We calculated the maximum gap near the Fermi level and defect formation energy of 14 hydrogen interstitials with r2SCAN in VASP 6.6.1. The table collects the results.

| crystal | crystal structure | defect | max. gap near the Fermi level (eV) | defect formation energy (eV) |
|---|---|---|---|---|
| ThSeO | P4/nmm | H interstitial, cell of 25 atoms | 1.3 | 2.2 |
| Ga2HgS4 | I-4 | H interstitial, cell of 36 atoms | 2.0 | 1.6 |
| GeO2 | P4_2/mnm | H interstitial, cell of 25 atoms | 2.5 | 2.4 |
| Zr3HfO8 | I-42m | H interstitial, cell of 25 atoms | 4.3 | 3.0 |
| AlF3 | R-3c | H interstitial, cell of 33 atoms | 4.5 | 2.8 |
| GaInO3 | R3c | H interstitial, cell of 41 atoms | 2.3 | 1.7 |
| SrF2 | fluorite | H interstitial, cell of 25 atoms | 3.9 | 2.3 |
| Y2O3 | R-3c | H interstitial, cell of 31 atoms | 2.1 | 2.4 |
| Rb2MnS2 | Ibam | H interstitial, cell of 31 atoms | 1.5 | 1.1 |
| ZrHfO4 | I4_1/a | H interstitial, cell of 25 atoms | 4.4 | 3.1 |
| RbLuO2 | R-3m | H interstitial, cell of 29 atoms | 3.3 | 2.7 |
| Al2InSb3 | I-4m2 | H interstitial, cell of 31 atoms | 0.6 | 1.5 |
| YScInN3 | Imm2 | H interstitial, cell of 31 atoms | 1.7 | 1.6 |
| Al4As3P | P-43m | H interstitial, cell of 33 atoms | 1.3 | 2.1 |

In the table, the highest defect formation energy belongs to the H interstitial in ZrHfO4 (3.1 eV) and the lowest defect formation energy to the H interstitial in Rb2MnS2 (1.1 eV). A higher defect formation energy mostly goes with a larger maximum gap near the Fermi level. Compared with the H interstitial in Ga2HgS4, the H interstitial in ThSeO has the higher defect formation energy (2.2 eV against 1.6 eV), yet its maximum gap near the Fermi level is smaller, at 1.3 eV against 2.0 eV. Crystals that contain indium (3 in the table) average 1.6 eV in defect formation energy, the others 2.3 eV. Only neutral defects are treated, and atoms are exchanged with the pure elements.